This section reports the maximum shift of a host atom and outward shift of the neighbours of 11 point defects in crystals that contain tin. The values were calculated with SevenNet, using SevenNet-0.

```
crystal     crystal structure                                               defect  max. shift of a host atom (Å)  mean outward shift of neighbours (Å)
Si2GeSnO8                Cmm2  O vacancy (next to 1 Ge and 2 Si), cell of 23 atoms                            0.5                                  0.08
AuPdSn8                  C222           Sn vacancy (site 2 of 2), cell of 29 atoms                            0.3                                  0.12
Ge7Sn                   P-43m          Ge vacancy (next to 4 Ge), cell of 31 atoms                            0.3                                 -0.34
Li2ZnPd4Sn               R-3m                  Sn-on-Zn antisite, cell of 32 atoms                            0.1                                  0.07
Sn2SO3                   R-3m     S-on-Sn antisite (6-fold site), cell of 24 atoms                            0.6                                  0.03
SiGe5Sn2                 P3m1          Sn vacancy (next to 4 Ge), cell of 31 atoms                            0.4                                 -0.38
MgZnSn2O6                  R3                  Sn-on-Mg antisite, cell of 40 atoms                            0.1                                  0.05
MnSnO3                    R-3                  Sn-on-Mn antisite, cell of 40 atoms                            0.1                                  0.01
Cd2SnO4                  Pbam            O vacancy (5-fold site), cell of 27 atoms                            0.1                                  0.01
MgZnSnO4                 Imma                  Mg-on-Sn antisite, cell of 28 atoms                            0.1                                  0.02
SnSiO4                P-42_1m                  Sn-on-Si antisite, cell of 24 atoms                            0.2                                  0.18
```

No tendency linking the outward shift of the neighbours to the maximum shift of a host atom could be identified from these data. Separating the 3 crystals that contain germanium from the others gives mean outward shifts of the neighbours of -0.21 Å and 0.06 Å, respectively.